The table below lists mean nearest-neighbour distance and density for 15 crystals that contain oxygen, calculated with PET-MAD-S 1.6+D3(BJ) in UPET. Unlike the other columns, the mean atomic mass was not calculated but derived from the formula.

```
crystal	structure	mean nearest-neighbour distance (Å)	density (g/cm³)	mean atomic mass (u)
Ca2ZrSnO6	P4/mmm	2.180	4.808	39
HfTiPb2O6	Fm-3m	2.142	9.431	74
Ba2ZnMoO6	Fm-3m	2.129	6.694	53
BaSrTi2O6	Pmma	2.120	5.666	42
Sr2TaAlO6	Fm-3m	2.081	6.803	48
SrCaZrTiO6	I-4	2.077	4.869	36
WO2	P6_3/mmc	2.042	10.153	72
HfTiPb2O6	Pmm2	2.035	9.116	74
MgV2O6	Fm-3m	1.919	3.737	25
LiNbO3	R3c	1.905	4.736	30
AlWO4	C2/m	1.890	7.727	46
CaNbVO6	Cm	1.847	4.040	31
TaVCdO6	P-1	1.830	6.555	49
GeO2	P3_121	1.742	4.323	35
ZrSiO4	F-43m	1.670	2.196	31
```

In general, the mean atomic mass is higher where the density is higher. Against the tendency, AlWO4 shows a higher density than Ba2ZnMoO6 (7.727 g/cm³ against 6.694 g/cm³) together with a lower mean atomic mass (46 u against 53 u). The volume per atom accounts for the density of Ba2ZnMoO6 falling below that of AlWO4 despite its heavier atoms: 13.2 Å³ for Ba2ZnMoO6, against 9.8 Å³. As density equals mean atomic mass divided by volume per atom, the extra room more than offsets the additional mass. Of all entries, WO2 has the highest density (10.153 g/cm³) and ZrSiO4 the lowest (2.196 g/cm³).